Calculated elastic constant C13, density, transverse speed of sound and elastic constant C44 for crystals of four elements

In this exercise we look at 16 crystals of four elements. For each one, the elastic constant C13, density, transverse speed of sound and elastic constant C44 were calculated with WC, using SIESTA 5.4.2.

| crystal | C13 (GPa) | density (g/cm³) | transverse speed of sound (km/s) | C44 (GPa) |
|---|---|---|---|---|
| Mg2HgTe2Se (P3m1) | 29 | 5.061 | 1.55 | 10 |
| NaLiCu2Se2 (P4mm) | 29 | 4.958 | 2.01 | 18 |
| Li2HgSiSe4 (I-42m) | 30 | 4.920 | 1.55 | 11 |
| ZnAlSbSe (R3m) | 32 | 4.582 | 2.37 | 23 |
| MgHgPb2As4 (I-4) | 38 | 6.481 | 1.58 | 22 |
| Al2GaInSe6 (R3) | 41 | 5.304 | 2.42 | 27 |
| MgHgSn2As4 (I-4) | 44 | 5.553 | 1.92 | 29 |
| CdHgSeS (P3m1) | 45 | 6.436 | 1.38 | 11 |
| Ga3CuP2Te2 (P-4m2) | 52 | 5.136 | 2.44 | 34 |
| Cd2PbSe2S (P-3m1) | 55 | 7.279 | 2.06 | 40 |
| Cu2HgSiSe4 (I-42m) | 67 | 6.260 | 1.83 | 30 |
| Sr2ZrPbO6 (P4/mmm) | 67 | 6.405 | 3.47 | 61 |
| AlFeBi2O6 (R3) | 71 | 8.448 | 2.83 | 65 |
| ScInCu2O4 (P-3m1) | 107 | 5.509 | 2.52 | 12 |
| MgZnCd2O4 (P-4m2) | 110 | 5.611 | 1.98 | 34 |
| TiZn2PbO6 (R3) | 122 | 7.097 | 2.98 | 58 |

In most rows, the elastic constant C13 is higher when the elastic constant C44 is higher. This is a tendency rather than a strict rule. An exception appears with MgHgSn2As4 and ScInCu2O4. Although MgHgSn2As4 has the higher elastic constant C44 (29 GPa against 12 GPa), its elastic constant C13 of 44 GPa is lower than the 107 GPa of ScInCu2O4. Among the crystals, 5 contain oxygen. Their elastic constant C13 averages 95 GPa, and that of the other crystals averages 42 GPa.